For 10 crystals that contain oxygen, the table gives the band gaps as calculated with PBEsol+SOC in FLEUR MaX-R8.1. The crystal structures were relaxed beforehand with PBEsol, a different method from the one used for these values. Only the formula is needed for the mean atomic mass, so it does not depend on the calculations.

```
crystal              band gap (eV)  mean atomic mass (u)
IrO2 (rutile)                  0.0                 74.74
CeO2 (fluorite)                1.9                 57.37
ZnCdO2 (P4/mmm)                0.0                 52.45
MgZn2CdO4 (I4/mmm)             0.0                 41.43
ZrO2 (P4_2/nmc)                4.0                 41.07
ZnO (rock salt)                0.9                 40.69
CuO (rock salt)                0.0                 39.77
TiO2 (P4_2/nmc)                2.4                 26.62
MgO (rock salt)                4.6                 20.15
Li2O (antifluorite)            4.9                  9.96
```

In most cases, a crystal with a larger band gap has a lower mean atomic mass. Against this tendency, CeO2 has a larger band gap than CuO (1.9 eV against 0.0 eV) and still a higher mean atomic mass (57.37 u against 39.77 u). The 3 crystals that contain zinc have a mean band gap of 0.3 eV. For the others, the mean is 2.5 eV.